The table lists band gap, density and lattice parameter a for 8 crystals of space group I-42m that contain selenium, calculated with HSE06 in the unnamed code. Mean atomic mass: from the formula, not from the calculations.

| crystal | band gap (eV) | density (g/cm³) | a (Å) | mean atomic mass (u) |
|---|---|---|---|---|
| Ga4GeSb2Se | 0.6 | 5.28 | 5.961 | 84.3 |
| CdCu2SnSe4 | 0.7 | 5.64 | 5.878 | 84.3 |
| Cu2ZnSnSe4 | 0.7 | 5.56 | 5.709 | 78.4 |
| ZnCu2GeSe4 | 0.9 | 5.45 | 5.599 | 72.6 |
| Cu2HgSiSe4 | 1.0 | 6.12 | 5.750 | 84.0 |
| Al4GeSb2Se | 1.4 | 3.93 | 5.963 | 62.9 |
| Mg2GaAgSe4 | 2.5 | 4.37 | 6.019 | 67.8 |
| Mg2ZnCdSe4 | 2.6 | 4.31 | 5.953 | 67.8 |

Mg2GaAgSe4 has the largest lattice parameter a in the table (6.019 Å), ZnCu2GeSe4 the smallest (5.599 Å). Crystals with a larger lattice parameter a mostly have a lower density. Against the tendency: lattice parameter a 5.878 Å for CdCu2SnSe4 and 5.599 Å for ZnCu2GeSe4, density 5.64 g/cm³ and 5.45 g/cm³. The density of CdCu2SnSe4 is thus higher despite its larger lattice parameter a. Of the crystals listed, 4 contain copper. Their mean lattice parameter a is 5.734 Å, against 5.974 Å for the others. Similar lattice parameter a, different density: Ga4GeSb2Se (5.961 Å, 5.28 g/cm³) and Al4GeSb2Se (5.963 Å, 3.93 g/cm³).